We consider 12 crystals that contain platinum. Their Young's modulus and elastic constant C44, given in the table, are results of MACE-MPA-0 calculations carried out in MACE 0.3.16.

| crystal | structure | Young's modulus (GPa) | C44 (GPa) |
|---|---|---|---|
| SrPtTeO6 | P312 | 107.20 | 31.96 |
| Cu6AgPt | P-6m2 | 114.02 | 34.18 |
| Co2Ni2PtSi10 | R3m | 131.71 | 42.31 |
| HfCo2Pt2 | I4/mmm | 99.12 | 43.11 |
| Al2CoPt | P3m1 | 136.20 | 44.05 |
| ThPt3 | P6_3/mmc | 150.21 | 44.80 |
| In2Pt8Te | P4/mmm | 118.22 | 48.52 |
| PdPtSi | P3m1 | 151.81 | 79.06 |
| CoNiPt | P3m1 | 258.42 | 87.90 |
| Ti2CuPt | P4mm | 163.85 | 92.33 |
| MnCo2Ni2Pt3 | P4mm | 226.21 | 113.99 |
| PtRu5 | P-3m1 | 461.53 | 157.04 |

In most cases, the crystals whose Young's modulus is higher are also those whose elastic constant C44 is higher. The tendency does not hold in every case. Compare Cu6AgPt and HfCo2Pt2: the former has the higher Young's modulus (114.02 GPa against 99.12 GPa), but its elastic constant C44 is lower (34.18 GPa against 43.11 GPa). A second exception is found in Al2CoPt and In2Pt8Te: Al2CoPt has the higher Young's modulus (136.20 GPa against 118.22 GPa), yet its elastic constant C44 of 44.05 GPa is lower than that of In2Pt8Te, which is 48.52 GPa. Of the crystals in the table, PtRu5 has the highest Young's modulus, at 461.53 GPa, and HfCo2Pt2 the lowest, at 99.12 GPa.